**Density of states near the Fermi level and change in volume per atom of point defects in crystals that contain tellurium**

This table presents the density of states near the Fermi level and change in volume per atom of 8 point defects in crystals that contain tellurium. The values were computed with PBEsol using Quantum ESPRESSO.

| crystal | crystal structure | defect | DOS within 0.4 eV of the Fermi level (states/eV per atom) | change in volume (%) |
|---|---|---|---|---|
| ScTe | P6_3/mmc | 25% Zr | 0.65 | -0.042 |
| PdTe2 | CdI2 type | 25% Mo, −1% biaxial strain in the (0001) plane | 0.60 | 3.623 |
| RhTe2 | Pa-3 | P-doped, cell of 24 atoms | 0.59 | -2.227 |
| PtTeSe | P3m1 | 25% Sb | 0.28 | -0.559 |
| GaInTe2 | R-3m | Pb-doped, cell of 28 atoms | 0.38 | 1.181 |
| PdTeSe | P3m1 | 11.1% P | 0.43 | -1.283 |
| NiTe2 | CdI2 type | Pb-doped, cell of 27 atoms | 0.58 | 6.089 |
| AuSbTe2 | R3m | Pb-doped, cell of 28 atoms | 0.54 | 2.566 |

The density of states near the Fermi level is highest for ScTe with 25% Zr, with 0.65 states/eV per atom, and lowest for PtTeSe with 25% Sb, with 0.28 states/eV per atom. The values of the density of states near the Fermi level and the change in volume per atom vary independently of each other in this table, as far as can be seen. P-doped RhTe2 and Pb-doped NiTe2 have nearly the same density of states near the Fermi level, 0.59 states/eV per atom and 0.58 states/eV per atom, yet their changes in volume per atom differ clearly, at -2.227 % and 6.089 %.